# Calculated elastic constant C12, elastic constant C44 and maximum zone-centre phonon frequency without LO shift across crystals with the half-Heusler structure that contain silicon

CP2K 2026.2 was used to compute the elastic constant C12, elastic constant C44 and maximum zone-centre phonon frequency without LO shift of 8 crystals with the half-Heusler structure that contain silicon with PBEsol. The table collects the results.

<table>
<tr><th>crystal</th><th>C12 (GPa)</th><th>C44 (GPa)</th><th>max. phonon at Γ, no LO shift (cm⁻¹)</th></tr>
<tr><td>PtMoSi</td><td>200.8</td><td>12.11</td><td>265.7</td></tr>
<tr><td>VMoSi</td><td>168.7</td><td>30.35</td><td>290.1</td></tr>
<tr><td>TiCoSi</td><td>130.4</td><td>45.48</td><td>322.2</td></tr>
<tr><td>HfPtSi</td><td>139.2</td><td>89.64</td><td>274.3</td></tr>
<tr><td>HfNiSi</td><td>100.9</td><td>96.11</td><td>315.6</td></tr>
<tr><td>NbCoSi</td><td>130.6</td><td>111.57</td><td>337.9</td></tr>
<tr><td>VCoSi</td><td>139.2</td><td>118.08</td><td>376.1</td></tr>
<tr><td>TaCoSi</td><td>139.4</td><td>123.94</td><td>347.4</td></tr>
</table>

At the top for elastic constant C44 stands TaCoSi, with 123.94 GPa. At the bottom stands PtMoSi, with 12.11 GPa. Sort the crystals by elastic constant C44, and the maximum zone-centre phonon frequency without LO shift mostly climbs along with it. Not every crystal fits. HfPtSi has a higher elastic constant C44 than VMoSi, 89.64 GPa against 30.35 GPa. Yet its maximum zone-centre phonon frequency without LO shift is lower, 274.3 cm⁻¹ against 290.1 cm⁻¹. The elastic constant C44 moves up and down in the series VCoSi 118.08 GPa, NbCoSi 111.57 GPa, TaCoSi 123.94 GPa, even though each step only replaces one element with the next one down the same group. The 4 crystals that contain cobalt have a mean elastic constant C44 of 99.77 GPa. The others average 57.05 GPa.